This table collects the lattice parameter a and longitudinal speed of sound of 10 crystals of space group P3m1 that contain phosphorus. Each value was calculated in VASP with LDA.

| crystal | a (Å) | longitudinal speed of sound (km/s) |
|---|---|---|
| Al3In3As5P | 4.103 | 4.93 |
| Ga2InAs2P | 4.011 | 4.85 |
| B6Sb5P | 3.607 | 6.41 |
| In2AsP | 4.183 | 4.43 |
| Al2AsP | 3.920 | 6.66 |
| GaBSbP | 3.717 | 6.01 |
| Al3SbP2 | 4.002 | 6.28 |
| Al3SbAsP | 4.053 | 5.77 |
| Al2GaSbP2 | 3.990 | 5.73 |
| Al2PN | 3.438 | 8.43 |

Of all entries, Al2PN shows the highest longitudinal speed of sound and In2AsP the lowest, with values of 8.43 km/s and 4.43 km/s. The lattice parameter a and the longitudinal speed of sound tend to move in opposite directions: where the lattice parameter a is larger, the longitudinal speed of sound is mostly lower. The comparison of Al3In3As5P with Ga2InAs2P departs from the trend: the lattice parameter a is 4.103 Å for Al3In3As5P and 4.011 Å for Ga2InAs2P, but the longitudinal speed of sound is 4.93 km/s and 4.85 km/s, so Al3In3As5P has the higher value. Averaged over the 3 crystals that contain indium, the longitudinal speed of sound is 4.74 km/s. For the remaining crystals the mean is 6.47 km/s.